# Calculated band gap, effective hole mass and volume per atom of crystals of space group Pm

Consider the following 10 crystals of space group Pm. Their band gap, effective hole mass and volume per atom were calculated using VASP 6.6.1 at the PBE level, and the results are given in the table.

```
crystal      band gap (eV)  hole mass (mₑ)  volume per atom (Å³)
NbSbTe5                0.5            0.41                  53.0
Sb4Te4SeS              0.3            0.18                  32.8
MgZnCd8Se10            0.6            0.20                  28.9
BaZn4Pb7S12            1.4            0.37                  25.1
CaZnCd2O4              0.7            0.51                  16.0
Y3Al3In2N8             0.9            1.36                  14.4
ZrMoO5                 0.8            1.97                  14.1
Sc3AlN4                1.0            0.41                  12.8
YGa2BN4                0.9            1.27                  11.5
Mg6Zn3CdO10            2.3            1.11                  10.2
```

- The largest band gap in the table belongs to Mg6Zn3CdO10, at 2.3 eV, and the smallest to Sb4Te4SeS, at 0.3 eV.
- As a general tendency, where the band gap is larger, the volume per atom is smaller.
- Compare BaZn4Pb7S12 with ZrMoO5. The band gap of BaZn4Pb7S12 is larger (1.4 eV against 0.8 eV), while its volume per atom is larger (25.1 Å³ against 14.1 Å³).
- Averaged over the 4 crystals that contain zinc, the band gap comes to 1.2 eV, compared with 0.7 eV for the rest.

PBE usually gives volumes slightly larger than measured, and so densities slightly too low.